The table below gives minimum direct gaps for 17 crystals of three elements, calculated with r2SCAN using VASP. The crystal structures were relaxed beforehand with a different method, PBEsol. Unlike the other columns, the mean atomic mass does not come from the calculations but from the formula of each crystal.

| crystal | structure | minimum direct gap (eV) | mean atomic mass (u) |
|---|---|---|---|
| Pb3SeS2 | P-3m1 | 0.553 | 127.4 |
| BaTeO4 | F-43m | 2.650 | 54.8 |
| GaAlN2 | P4/mmm | 2.869 | 31.2 |
| ZnCN2 | I-42d | 4.288 | 26.4 |
| LaNbO4 | Cmmm | 2.831 | 49.3 |
| MgPb3S4 | R-3m | 0.941 | 96.8 |
| HfSn3O8 | Cm | 2.698 | 55.2 |
| AlGaSe3 | R-3c | 0.397 | 66.7 |
| MgZn5Te6 | R3 | 1.917 | 93.1 |
| MgTa2O6 | P4_2/mnm | 3.395 | 53.6 |
| HfTi3O8 | C222 | 2.696 | 37.5 |
| ZrZnO3 | R3c | 4.407 | 40.9 |
| SiGe5C6 | P31m | 0.828 | 38.6 |
| Al5GaSb6 | P31m | 1.165 | 77.9 |
| Zn2SeS | Cm | 2.283 | 60.4 |
| K2SnBr6 | Fm-3m | 1.492 | 75.1 |
| HfTiO4 | P2/c | 3.399 | 48.4 |

Across the table, a larger minimum direct gap tends to go with a lower mean atomic mass. HfSn3O8 and SiGe5C6 go against this tendency. HfSn3O8 has the larger minimum direct gap of the two (2.698 eV against 0.828 eV), yet its mean atomic mass (55.2 u) is higher than that of SiGe5C6 (38.6 u). Likewise, the minimum direct gap of MgTa2O6 (3.395 eV) is larger than the minimum direct gap of HfTi3O8 (2.696 eV), whereas the mean atomic mass of MgTa2O6 (53.6 u) is higher than that of HfTi3O8 (37.5 u). Of the crystals listed, ZrZnO3 has the largest minimum direct gap (4.407 eV) and AlGaSe3 the smallest (0.397 eV). The mean minimum direct gap is 3.154 eV among the 7 crystals that contain oxygen and 1.673 eV among the others.